A table of band gaps for crystals of space group I-42m

For this table we took 13 crystals of space group I-42m and ran PBE calculations in GPAW 26.7.0 to get their band gaps. Before any of this, the crystal structures had been relaxed with r2SCAN. We did not compute the mean atomic mass. We just read it off the chemical formula.

| crystal | band gap (eV) | mean atomic mass (u) |
|---|---|---|
| Rb3TaO8 | 3.22 | 47 |
| Na3TaO8 | 2.85 | 31 |
| CaZn3O4 | 1.50 | 38 |
| Ga2HgS4 | 1.45 | 67 |
| ZrCdCu2Se4 | 0.80 | 81 |
| ZnIn2Te4 | 0.69 | 115 |
| Si3Ge4Sn | 0.49 | 62 |
| Zn3CdO4 | 0.29 | 47 |
| GaIn3S4 | 0.18 | 68 |
| Au2HgSiTe4 | 0.00 | 142 |
| Ag2HgSiTe4 | 0.00 | 119 |
| Ge4SnPb3 | 0.00 | 129 |
| Ga3InSb4 | 0.00 | 101 |

The 4 crystals that contain oxygen had a mean band gap of 1.97 eV, compared with 0.40 eV for the others. On the whole, mean atomic mass and band gap pulled in opposite directions here. Where the mean atomic mass was higher, the band gap was mostly smaller. Take ZrCdCu2Se4 and Zn3CdO4. ZrCdCu2Se4 had a higher mean atomic mass (81 u vs. 47 u) but a larger band gap (0.80 eV vs. 0.29 eV), which went against the trend.